Densities calculated for crystals that contain phosphorus

Calculations with GFN1-xTB in tblite give the densities of the 14 crystals that contain phosphorus listed in the table below. One column stands apart: the mean atomic mass is fixed by the formula and is not a result of the calculations.

```
crystal              density (g/cm³)  mean atomic mass (u)
AlB3P2N2 (P-6m2)               2.353                  18.7
Al12SbAsP10 (Amm2)             2.650                  34.6
GaB5P2N4 (Cm)                  2.657                  20.1
GaAlP2 (F-43m)                 3.004                  39.7
Al5As3P2 (Cm)                  3.257                  42.2
Al3InAsP3 (Cm)                 3.352                  45.5
Al2Ga2AsP3 (P3m1)              3.413                  45.2
Al6As4PN (Pmm2)                3.570                  42.2
AlInAsP3 (P3m1)                3.852                  51.6
AlGa7SbP7 (Cm)                 3.860                  53.4
Ga3InP4 (Amm2)                 4.013                  56.0
Al2Ga2As3P (Cm)                4.147                  56.1
Al2Ga2SbAs2P (Aem2)            4.383                  62.0
In4As3P (R3m)                  5.362                  89.4
```

As a broad tendency, the crystals with the higher mean atomic mass are also those with the higher density, but the tendency admits exceptions. Compare Al3InAsP3 with Al6As4PN. The mean atomic mass is 45.5 u for Al3InAsP3 and 42.2 u for Al6As4PN, so that of Al3InAsP3 is higher. Even so, the density of Al3InAsP3, 3.352 g/cm³, is lower than that of Al6As4PN, 3.570 g/cm³. Comparing Al3InAsP3 with Al6As4PN, the lower density of Al3InAsP3 despite its heavier atoms follows entirely from its larger volume per atom, 22.517 Å³ against 19.633 Å³. Mean atomic mass divided by volume per atom gives the density, and here the denominator dominates. The 3 crystals that contain nitrogen have a mean density of 2.860 g/cm³, the others one of 3.754 g/cm³. The density spans a range from 2.353 g/cm³ for AlB3P2N2 up to 5.362 g/cm³ for In4As3P.